What follows is a table of 11 crystals that contain oxygen with their static permittivity, elastic constant C33 and electronic permittivity, each value calculated with r2SCAN in the unnamed plane-wave code.

```
crystal,structure,static relative permittivity,C33 (GPa),electronic relative permittivity
SiO2,P4_12_12,3.9,46.7,2.2
LaClO,P4/nmm,15.2,92.8,4.0
SiO2,P3_221,4.5,106.5,2.4
Y2O3,R-3c,15.0,182.8,3.9
KNbO3,R3m,33.4,231.5,4.9
ZrHfO4,I-4m2,13.9,232.4,4.0
LiNbO3,R3c,34.3,240.8,4.9
Rb2KTa3O9,P3m1,80.5,276.0,4.8
ScAl3O6,R-3,11.7,339.5,3.3
CuScO2,P6_3/mmc,12.5,394.3,5.5
GaCuO2,R-3m,9.8,516.4,5.5
```

The elastic constant C33 and the electronic permittivity broadly go together here, so that a higher elastic constant C33 usually comes with a higher electronic permittivity. Not every pair fits, though. ScAl3O6 has an elastic constant C33 of 339.5 GPa and KNbO3 one of 231.5 GPa, so ScAl3O6 is the one with the higher elastic constant C33, and still its electronic permittivity of 3.3 is lower than the 4.9 of KNbO3. The elastic constant C33 ranges from 46.7 GPa for SiO2 (P4_12_12) up to 516.4 GPa for GaCuO2.